**Computed mean nearest-neighbour distance and density of states near the Fermi level for crystals that contain tantalum**

For 8 crystals that contain tantalum, the table gives the mean nearest-neighbour distance and density of states near the Fermi level as calculated with optB88-vdW in SIESTA.

| crystal | structure | mean nearest-neighbour distance (Å) | DOS within 0.2 eV of the Fermi level (states/eV per atom) |
|---|---|---|---|
| TaAg | P4/nmm | 2.80 | 0.783 |
| TaNb4P5 | C2/m | 2.49 | 0.678 |
| TaNb4As5 | C2/m | 2.64 | 0.636 |
| TiTaIr2 | P4/mmm | 2.71 | 0.628 |
| TiTaN2O | Fmmm | 2.04 | 0.453 |
| TaMo3N4 | P-3m1 | 2.18 | 0.387 |
| Sr2TiTaO6 | P4/mmm | 2.16 | 0.216 |
| TaNbN2 | P-6m2 | 2.24 | 0.074 |

The density of states near the Fermi level and the mean nearest-neighbour distance follow a common tendency, with a higher density of states near the Fermi level generally going with a larger mean nearest-neighbour distance. TiTaN2O departs from this trend: its density of states near the Fermi level is higher than that of TaNbN2 (0.453 states/eV per atom against 0.074 states/eV per atom), yet its mean nearest-neighbour distance is smaller (2.04 Å against 2.24 Å). The comparison of TaNb4P5 with TiTaIr2 yields another exception. Here TaNb4P5 shows the higher density of states near the Fermi level, 0.678 states/eV per atom against 0.628 states/eV per atom, and nonetheless its mean nearest-neighbour distance is smaller, 2.49 Å against 2.71 Å. TaAg has the largest mean nearest-neighbour distance in the table (2.80 Å), and TiTaN2O has the smallest mean nearest-neighbour distance (2.04 Å).